The table below holds 7 crystals that contain arsenic. Its columns give the effective electron mass and minimum direct gap. The values come from calculations with r2SCAN in the unnamed plane-wave code. The atomic positions and cells had already been relaxed with PBEsol.

```
crystal       structure  electron mass (mₑ)  minimum direct gap (eV)
Al2InAsP2          P3m1                0.34                     2.24
Ga5AsP4             R3m                0.32                     1.72
Ba3B2As4     P2_12_12_1                0.71                     1.69
SrAgAs         P4_2/mmc                0.18                     0.95
In6AsP5            P3m1                0.07                     0.80
Ga3In2AsN4           P1                0.07                     0.60
AlGa2In2As5         R3m                0.05                     0.54
```

Crystals with a larger minimum direct gap mostly have a larger effective electron mass as well. This is a tendency, not a strict rule. Al2InAsP2 and Ba3B2As4 do not fit the tendency. Al2InAsP2 has a larger minimum direct gap (2.24 eV, against 1.69 eV for Ba3B2As4). Its effective electron mass is smaller all the same (0.34 mₑ, against 0.71 mₑ). Of all crystals in the table, Al2InAsP2 has the largest minimum direct gap, at 2.24 eV. The smallest minimum direct gap belongs to AlGa2In2As5, at 0.54 eV. Ga5AsP4 and Ba3B2As4 have nearly the same minimum direct gap: 1.72 eV and 1.69 eV. Their effective electron mass differs clearly: 0.32 mₑ against 0.71 mₑ. The mean minimum direct gap is 1.59 eV for the 3 crystals that contain phosphorus. It is 0.94 eV for the others.